Computed electron affinity, ionisation energy and minimum direct gap of films that contain magnesium

Below are 9 films that contain magnesium. Their electron affinity, ionisation energy and minimum direct gap come from calculations with r2SCAN, run in the unnamed code. Before these calculations, each structure had been relaxed with PBE.

\begin{tabular}{lrrrrr}
\hline
crystal & crystal structure & film & electron affinity (eV) & ionisation energy (eV) & minimum direct gap (eV) \\
\hline
MgGeO3(001) & C2/m & 11.5 Å & 4.697 & 6.62 & 1.93 \\
MgZn2O3(010) & – & 15 Å, Zn at the surface & 4.315 & 6.33 & 2.05 \\
MgZn3CdHgO6(10-10) & – & 10 Å, Hg at the surface & 4.681 & 6.26 & 1.58 \\
MgZn3Cd2O6(100) & C2 & 15.2 Å & 4.730 & 5.90 & 1.17 \\
MgZn3CdGeO6(10-10) & – & 10 Å, Ge at the surface & 4.266 & 5.90 & 1.68 \\
Mg2ZnCdO4(010) & Cm & 8.4 Å & 3.812 & 5.86 & 2.05 \\
Mg3Zn4Cd2O9(010) & – & 15 Å, Cd at the surface & 4.159 & 5.46 & 1.33 \\
MgZn3O4(11-20) & R-3m & 7.6 Å & 4.406 & 5.00 & 0.71 \\
Mg2ZnO3(001) & Immm & 4.5 Å & 3.155 & 4.06 & 0.90 \\
\hline
\end{tabular}

Compare the columns for ionisation energy and minimum direct gap. Where the ionisation energy is higher, the minimum direct gap is mostly larger too. Not every pair fits. Compare MgZn3CdHgO6(10-10) (ionisation energy 6.26 eV, minimum direct gap 1.58 eV) with Mg2ZnCdO4(010) (ionisation energy 5.86 eV, minimum direct gap 2.05 eV). The ionisation energy is higher for MgZn3CdHgO6(10-10), and yet the minimum direct gap is smaller. A useful pair is MgZn3Cd2O6(100) and Mg2ZnCdO4(010). Their ionisation energy is almost equal (5.90 eV and 5.86 eV), but the minimum direct gap is 1.17 eV for MgZn3Cd2O6(100) and 2.05 eV for Mg2ZnCdO4(010).